The table below lists the maximum atomic spin moment, density of states near the Fermi level and degree of spin polarisation near the Fermi level of 6 crystals of space group P-6m2 that contain silver. All values were calculated with PBEsol in GPAW 26.7.0.

| crystal | max. spin moment of an atom (μB) | DOS within 0.2 eV of the Fermi level (states/eV per atom) | degree of spin polarisation (%) |
|---|---|---|---|
| Fe6NiAg | 1.75 | 1.492 | 18.1 |
| Co3NiCu3Ag | 1.64 | 0.831 | 61.8 |
| NiAgIr6 | 0.61 | 1.724 | 11.5 |
| Co3Ag | 1.68 | 0.981 | 66.0 |
| Co6NiAg | 1.75 | 0.788 | 62.6 |
| NiAgRh6 | 0.96 | 1.630 | 26.9 |

Averaged over the 3 crystals that contain cobalt, the maximum atomic spin moment is 1.69 μB, compared with 1.11 μB for the rest. The density of states near the Fermi level and the maximum atomic spin moment mostly move in opposite directions. A crystal with a higher density of states near the Fermi level usually has a smaller maximum atomic spin moment. One exception: Fe6NiAg has a higher density of states near the Fermi level than Co3NiCu3Ag (1.492 states/eV per atom against 0.831 states/eV per atom), while the maximum atomic spin moment of Fe6NiAg is larger (1.75 μB against 1.64 μB).